The table lists 14 films that contain oxygen with their electron affinity, band gap and ionisation energy, calculated with LDA in GPAW 26.7.0. Relaxation of the structures had been done with r2SCAN in advance.

| crystal | crystal structure | film | electron affinity (eV) | band gap (eV) | ionisation energy (eV) |
|---|---|---|---|---|---|
| SnO2(001) | Fd-3m | 6.7 Å | 5.3 | 1.157 | 6.5 |
| ZnO(110) | zinc blende | 6.4 Å | 5.0 | 1.317 | 6.3 |
| MgZnO2(11-20) | P-6m2 | 3.5 Å | 3.7 | 1.558 | 5.2 |
| BaO(001) | rock salt | 8.2 Å | 1.3 | 2.124 | 3.4 |
| SiGeO4(010) | Cmmm | 12.3 Å | 5.7 | 2.287 | 8.0 |
| Mg5ZnO6(010) | Cmmm | 19.0 Å | 2.2 | 2.442 | 4.7 |
| ZrGeO4(010) | P2_1/c | 7.0 Å | 5.1 | 2.558 | 7.7 |
| Ta2O5(001) | C2/c | 13.4 Å | 6.0 | 2.711 | 8.7 |
| LaLuO3(11-20) | P3m1 | 7.5 Å | 1.7 | 2.783 | 4.5 |
| MgSiO3(001) | C2/c | 9.8 Å | 3.4 | 3.111 | 6.5 |
| PbSO3(010) | P2_1/m | 5.4 Å | 2.9 | 3.203 | 6.1 |
| BSbO4(100) | I-4 | 4.8 Å | 3.2 | 3.236 | 6.5 |
| SrSO3(010) | P2_1/m | 7.9 Å | 2.1 | 3.775 | 5.9 |
| CsClO4(001) | F-43m | 8.1 Å | 1.8 | 5.530 | 7.3 |

A larger electron affinity tends to go with a higher ionisation energy, though not in every case. An exception is MgZnO2(11-20): its electron affinity is larger than that of CsClO4(001) (3.7 eV against 1.8 eV), yet its ionisation energy is lower (5.2 eV against 7.3 eV). Ionisation energy: maximum for Ta2O5(001) (8.7 eV), minimum for BaO(001) (3.4 eV).